Computed volume per atom, density of states near the Fermi level and density of selected crystals that contain sulfur

For 9 crystals that contain sulfur, the volume per atom, density of states near the Fermi level and density were computed with BEEF-vdW, using VASP. The results are given in the table. No calculation was needed for the mean atomic mass, since it follows from the formula.

```
crystal              volume per atom (Å³)  mean atomic mass (u)  DOS within 0.2 eV of the Fermi level (states/eV per atom)  density (g/cm³)
BS (NiAs type)                     10.884                  21.4                                                       0.18            3.270
BS (wurtzite)                      11.914                  21.4                                                       0.34            2.987
ZnS (rock salt)                    16.962                  48.7                                                       0.23            4.770
Ti3NiS6 (R-3)                      17.196                  39.5                                                       0.39            3.811
Cu3AsS4 (P-43m)                    19.252                  49.2                                                       0.41            4.246
Ga2Fe2S5 (P-3m1)                   20.011                  45.7                                                       0.74            3.794
ZnCu2PbSe2S2 (Fmm2)                23.599                  77.7                                                       0.41            5.468
CdAu2GeS4 (Amm2)                   24.494                  88.4                                                       0.34            5.993
Cu2HgSnTeSeS2 (Cm)                 25.789                  89.6                                                       0.10            5.772
```

The density of states near the Fermi level ranges from 0.10 states/eV per atom for Cu2HgSnTeSeS2 to 0.74 states/eV per atom for Ga2Fe2S5. The density and the density of states near the Fermi level do not appear to be related in any clear way for these crystals. Ti3NiS6 and Ga2Fe2S5 have nearly the same density (3.811 g/cm³ and 3.794 g/cm³) but clearly different densities of states near the Fermi level: 0.39 states/eV per atom and 0.74 states/eV per atom.